### Transverse speed of sound and bulk modulus of crystals of space group R3m

Here we have calculated the transverse speed of sound and bulk modulus for 15 crystals of space group R3m, using PET-OMat-S as the method and UPET as the program, and collected the results in a table. The mean atomic mass is listed only for comparison, since it can be found from the formula without any calculation.

\begin{tabular}{lrrr}
\hline
crystal & mean atomic mass (u) & transverse speed of sound (km/s) & bulk modulus (GPa) \\
\hline
In4BSb5 & 107.89 & 1.764 & 42 \\
Mg4Hg4Se3S5 & 81.05 & 1.781 & 48 \\
KVSe2 & 62.00 & 1.854 & 42 \\
NaBiSeS & 85.75 & 2.016 & 38 \\
LiMn2NiSb2 & 69.84 & 2.168 & 69 \\
GaInSbP & 84.32 & 2.424 & 50 \\
Al3Ga2Sb4P & 73.84 & 2.635 & 52 \\
HfAlSiC & 61.39 & 2.651 & 142 \\
VInC2 & 47.45 & 2.707 & 133 \\
Al3Ga2As5 & 59.50 & 3.086 & 64 \\
Si5Sn2 & 53.98 & 3.335 & 65 \\
YZnFeO4 & 39.16 & 3.353 & 144 \\
TiNbAsC & 56.93 & 3.379 & 176 \\
ZnBe3Se2S2 & 39.31 & 3.594 & 74 \\
Ca4Si5Ge3 & 43.22 & 3.675 & 54 \\
\hline
\end{tabular}

In most cases, the crystal with the higher transverse speed of sound of a pair is also the one whose mean atomic mass is lower, so one property tends to fall as the other rises. The comparison of GaInSbP with KVSe2 goes against the trend. Although GaInSbP has the higher transverse speed of sound of the two, 2.424 km/s rather than 1.854 km/s, its mean atomic mass is higher: 84.32 u against 62.00 u. Of all the crystals listed, Ca4Si5Ge3 has the highest transverse speed of sound (3.675 km/s) and In4BSb5 the lowest (1.764 km/s).